**Point defects in crystals that contain oxygen and their calculated distance to the site's neighbours and maximum gap near the Fermi level**

For 17 point defects in crystals that contain oxygen, the distance to the site's neighbours and maximum gap near the Fermi level were computed at the PBEsol level with the unnamed plane-wave code. The results are collected in the table.

| crystal | crystal structure | defect | mean distance to neighbours (Å) | max. gap near the Fermi level (eV) |
|---|---|---|---|---|
| LaBiTe2O | P4/nmm | As-doped, cell of 30 atoms | 2.6320 | 0.348 |
| MnCr2O4 | spinel | Ge-doped, cell of 28 atoms | 1.9484 | 0.462 |
| CaHgSO | P6_3mc | Y-doped, +1.6% biaxial strain in the (0001) plane, cell of 32 atoms | 2.2022 | 0.689 |
| ZnO | wurtzite | Mo-doped, cell of 36 atoms | 1.9631 | 0.780 |
| GaCuW2O8 | P2 | N-doped, cell of 24 atoms | 1.9124 | 0.967 |
| MgZn2O3 | Cm | 8.33% In | 2.0925 | 1.137 |
| KNaLi6Pb2O8 | P1 | Cd-doped, cell of 36 atoms | 2.1633 | 1.170 |
| Ca2NbBiO6 | Amm2 | La-doped, cell of 40 atoms | 2.3450 | 1.412 |
| SnSiO4 | I-4 | 5% F | 1.6257 | 1.508 |
| TaGaO4 | P2/c | 12.5% S | 2.4061 | 1.778 |
| TiO2 | Imma | V-doped, +3% biaxial strain in the (100) plane, cell of 30 atoms | 1.9412 | 1.974 |
| HfTi3O8 | C222 | V-doped, cell of 36 atoms | 1.9398 | 2.118 |
| SrTa2O6 | P4/mmm | Hf-doped, cell of 36 atoms | 2.0621 | 2.256 |
| MgO | rock salt | Ge-doped, cell of 54 atoms | 2.2336 | 2.574 |
| Rb3As5O9 | P31m | Sn-doped, cell of 34 atoms | 2.0868 | 2.676 |
| SrZrO3 | Pnma | Se-doped, cell of 40 atoms | 2.4923 | 2.891 |
| Th2SiGeO8 | I-4m2 | B-doped, cell of 48 atoms | 1.4926 | 4.081 |

Among the crystals listed, B-doped Th2SiGeO8 has the largest maximum gap near the Fermi level, at 4.081 eV, and As-doped LaBiTe2O the smallest, at 0.348 eV. Within this set of crystals, the distance to the site's neighbours shows no evident dependence on the maximum gap near the Fermi level.